Worked example: electron affinity, minimum direct gap and mean nearest-neighbour distance of films that contain bromine

Consider the 8 films that contain bromine in the table below, whose electron affinity, minimum direct gap and mean nearest-neighbour distance have been obtained from PBE calculations run in GPAW 26.7.0.

| crystal | crystal structure | film | electron affinity (eV) | minimum direct gap (eV) | mean nearest-neighbour distance (Å) |
|---|---|---|---|---|---|
| K6BrCl5(110) | P2/m | 3.9 Å | 1.810 | 3.721 | 2.91 |
| CdBiS2Br(100) | C2/m | 13.3 Å | 4.303 | 0.889 | 2.61 |
| CsGeBr2Cl(010) | Cm | 12.0 Å | 3.252 | 2.612 | 2.72 |
| NaAgBrCl(11-20) | R3m | 6.2 Å | 3.005 | 2.560 | 2.61 |
| AgBr(001) | rock salt | 14.6 Å | 4.629 | 2.142 | 2.89 |
| CsLiBr2(100) | P4/nmm | 10.5 Å | 1.758 | 4.249 | 2.80 |
| K2IBr(110) | P4/mmm | 5.9 Å | 1.905 | 3.378 | 3.43 |
| K5Br2Cl3(100) | C2/m | 19.9 Å | 2.537 | 3.817 | 3.13 |

As a rule, though not without exceptions, a larger electron affinity goes together with a smaller minimum direct gap in this table. CsGeBr2Cl(010) and NaAgBrCl(11-20) go against this tendency. CsGeBr2Cl(010) has the larger electron affinity (3.252 eV against 3.005 eV), yet its minimum direct gap is larger: 2.612 eV against 2.560 eV.